### Computed transverse speed of sound, mean nearest-neighbour distance and maximum zone-centre phonon frequency without LO shift across crystals that contain beryllium

The calculations used PBE in Quantum ESPRESSO and cover 12 crystals that contain beryllium. For each, the table gives the transverse speed of sound, mean nearest-neighbour distance and maximum zone-centre phonon frequency without LO shift.

<table>
<tr><th>crystal</th><th>structure</th><th>transverse speed of sound (km/s)</th><th>mean nearest-neighbour distance (Å)</th><th>max. phonon at Γ, no LO shift (cm⁻¹)</th></tr>
<tr><td>BeO</td><td>wurtzite</td><td>7.2</td><td>1.6568</td><td>859.3</td></tr>
<tr><td>BePdF6</td><td>R-3</td><td>3.1</td><td>1.7928</td><td>570.6</td></tr>
<tr><td>BeS</td><td>wurtzite</td><td>5.3</td><td>2.1099</td><td>595.0</td></tr>
<tr><td>BeS</td><td>zinc blende</td><td>5.3</td><td>2.1113</td><td>560.9</td></tr>
<tr><td>Be3HgS4</td><td>P3m1</td><td>3.2</td><td>2.1496</td><td>626.2</td></tr>
<tr><td>BeSe</td><td>zinc blende</td><td>3.6</td><td>2.2400</td><td>494.7</td></tr>
<tr><td>ZnBeCdS3</td><td>P3m1</td><td>2.7</td><td>2.2631</td><td>583.9</td></tr>
<tr><td>BeCdSi2P4</td><td>I-4</td><td>4.0</td><td>2.2749</td><td>511.1</td></tr>
<tr><td>LiBeP</td><td>P4/nmm</td><td>4.6</td><td>2.3429</td><td>618.2</td></tr>
<tr><td>BePd</td><td>CsCl type</td><td>2.8</td><td>2.4512</td><td>359.6</td></tr>
<tr><td>BeTe</td><td>zinc blende</td><td>2.9</td><td>2.4527</td><td>456.6</td></tr>
<tr><td>NaBeAs</td><td>half-Heusler</td><td>2.6</td><td>2.5362</td><td>425.3</td></tr>
</table>

Of all crystals listed, BeO has the highest transverse speed of sound (7.2 km/s), while NaBeAs has the lowest transverse speed of sound (2.6 km/s). There is a tendency for the mean nearest-neighbour distance to be smaller where the transverse speed of sound is higher.

A departure from this pattern appears for LiBeP and BePdF6. The transverse speed of sound is higher for LiBeP (4.6 km/s) than for BePdF6 (3.1 km/s), yet the mean nearest-neighbour distance is larger for LiBeP (2.3429 Å) than for BePdF6 (1.7928 Å). The comparison of BeCdSi2P4 with Be3HgS4 also departs from the tendency. The transverse speed of sound is 4.0 km/s for BeCdSi2P4 and 3.2 km/s for Be3HgS4, so it is higher for BeCdSi2P4. The mean nearest-neighbour distance of BeCdSi2P4, 2.2749 Å, is nonetheless larger than the 2.1496 Å obtained for Be3HgS4. Moving one element down its group gives the series BeS (zinc blende) 5.3 km/s, BeSe 3.6 km/s, BeTe 2.9 km/s, and the transverse speed of sound drops at every step.